The table below lists band gap and lattice parameter a for 11 crystals of space group P-4m2 that contain selenium, all calculated at the r2SCAN level with GPAW 26.7.0.

| crystal | band gap (eV) | a (Å) |
|---|---|---|
| Pb2SeS | 0.57 | 4.764 |
| CsNaMgSe2 | 1.90 | 4.743 |
| CsMgAgSe2 | 0.79 | 4.662 |
| ZrHfSe4 | 0.64 | 4.612 |
| CdPbSe2 | 1.05 | 4.512 |
| In3AgSb2Se2 | 0.00 | 4.497 |
| Li2NbSe2 | 0.00 | 4.181 |
| LiInSe2 | 1.69 | 4.150 |
| InCuSe2 | 0.00 | 4.125 |
| MgZn3Se4 | 2.17 | 4.044 |
| GaAgSe2 | 0.33 | 3.955 |

The 3 crystals that contain magnesium have a mean band gap of 1.62 eV, and the others one of 0.54 eV. Across these crystals, lattice parameter a does not follow band gap in any obvious way.